The table lists the net spin moment per atom and density of states near the Fermi level of 6 films with (010) faces. All values were calculated with LDA in VASP.

| crystal | crystal structure | film | net moment per atom (μB) | DOS within 0.2 eV of the Fermi level (states/eV per atom) |
|---|---|---|---|---|
| MnNiP(010) | Pnma | 6.9 Å | 0.7 | 0.853 |
| Li3AlFeCoO6(010) | – | 8 Å, Fe at the surface | 0.3 | 0.403 |
| FeCoNi(010) | Imm2 | 8.7 Å | 1.5 | 1.421 |
| FeNiB2(010) | Amm2 | 8.4 Å | 0.2 | 0.606 |
| FeCo2Pt(010) | C2/m | 6.4 Å | 1.6 | 1.295 |
| Li2CuO2(010) | Immm | 7.2 Å | 0.2 | 0.191 |

The density of states near the Fermi level of FeCoNi(010) is the highest in this set, at 1.421 states/eV per atom. At the other end, Li2CuO2(010) has a density of states near the Fermi level of 0.191 states/eV per atom. Sorting by net spin moment per atom roughly sorts the crystals by density of states near the Fermi level as well. Where the net spin moment per atom is larger, the density of states near the Fermi level is usually higher. Li3AlFeCoO6(010) and FeNiB2(010) run against this trend. Li3AlFeCoO6(010) has the larger net spin moment per atom (0.3 μB against 0.2 μB). Yet its density of states near the Fermi level is lower, at 0.403 states/eV per atom against 0.606 states/eV per atom.